## Volume per atom and minimum direct gap of crystals of space group P4/mmm

Listed here are 7 crystals of space group P4/mmm together with their volume per atom and minimum direct gap. The values were computed with vdW-DF-C09 in SIESTA. The column for mean atomic mass is obtained from the formula of each crystal and not from the calculations.

```
crystal    volume per atom (Å³)  minimum direct gap (eV)  mean atomic mass (u)
MgZnO2                    9.651                     2.80                 30.42
NaLaTi2O6                11.649                     2.19                 35.36
BaSrSeO                  26.651                     1.80                 79.98
Ba2ZrPbO6                15.382                     1.40                 66.91
RbTlH2                   20.083                     1.13                 72.97
TiSiPb2O6                11.311                     1.06                 58.63
Sr2HfPbO6                14.570                     0.90                 65.69
```

The volume per atom ranges from 9.651 Å³ for MgZnO2 to 26.651 Å³ for BaSrSeO. The data show that a larger volume per atom is usually found alongside a higher mean atomic mass. One departure from this concerns TiSiPb2O6 and NaLaTi2O6. Although the mean atomic mass of TiSiPb2O6 is higher, at 58.63 u against 35.36 u, its volume per atom is smaller, at 11.311 Å³ against 11.649 Å³.